In the table that follows, 10 crystals that contain iron are listed together with their maximum atomic spin moment, density of states near the Fermi level and degree of spin polarisation near the Fermi level. These values were not measured but calculated, with PBE in FLEUR. The crystal structures had been relaxed beforehand with PBEsol.

\begin{tabular}{lrrr}
\hline
crystal & max. spin moment of an atom (μB) & DOS within 0.2 eV of the Fermi level (states/eV per atom) & degree of spin polarisation (\%) \\
\hline
Fe3CoNiPd (P4mm) & 2.8 & 0.973 & 67 \\
Fe2NiPt (P4/mmm) & 2.8 & 0.645 & 27 \\
Fe3CoAu2 (P3m1) & 2.7 & 1.234 & 72 \\
FeCoNi2 (Pmma) & 2.7 & 0.688 & 52 \\
Fe4Ni3 (C2/m) & 2.6 & 1.036 & 45 \\
Fe5Co2Ni3 (P2/m) & 2.6 & 0.950 & 40 \\
Fe3PtB2 (Fmm2) & 2.1 & 0.570 & 16 \\
FeCoB2 (Imma) & 1.2 & 0.575 & 30 \\
Ti4FeCuIr2 (R-3m) & 1.0 & 0.750 & 32 \\
AlFe (CsCl type) & 0.7 & 1.062 & 74 \\
\hline
\end{tabular}

Among the crystals of the table, Fe3CoAu2 had the highest density of states near the Fermi level, at 1.234 states/eV per atom, and Fe3PtB2 the lowest, at 0.570 states/eV per atom. Where the density of states near the Fermi level was higher, the degree of spin polarisation near the Fermi level was mostly higher too. An exception was found in Fe5Co2Ni3 and FeCoNi2. Although the density of states near the Fermi level was higher for Fe5Co2Ni3 (0.950 states/eV per atom) than for FeCoNi2 (0.688 states/eV per atom), the degree of spin polarisation near the Fermi level of Fe5Co2Ni3 was lower: 40 % against 52 %.